## Table: elastic constants C44 for crystals with the zinc-blende structure

Here are the calculated elastic constants C44 for 15 crystals with the zinc-blende structure, obtained with PW91 in GPAW. Unlike the other columns, the mean atomic mass follows directly from the formula.

```
crystal  C44 (GPa)  mean atomic mass (u)
HgO              9                 108.3
InSb            26                 118.3
ZnTe            30                  96.5
CdO             32                  64.2
InAs            34                  94.9
GaSb            36                  95.7
AlSb            37                  74.4
ZnSe            38                  72.2
InP             42                  72.9
ZnS             46                  48.7
GaAs            50                  72.3
AlAs            51                  51.0
GaP             62                  50.3
InN             79                  64.4
BAs            145                  42.9
```

Crystals with a higher elastic constant C44 mostly have a lower mean atomic mass, though not without exceptions. Not every pair follows the tendency. InP has a higher elastic constant C44 than CdO (42 GPa against 32 GPa), yet its mean atomic mass of 72.9 u is higher than the 64.2 u of CdO. Of the crystals in the table, BAs has the highest elastic constant C44, 145 GPa, and HgO the lowest elastic constant C44, 9 GPa.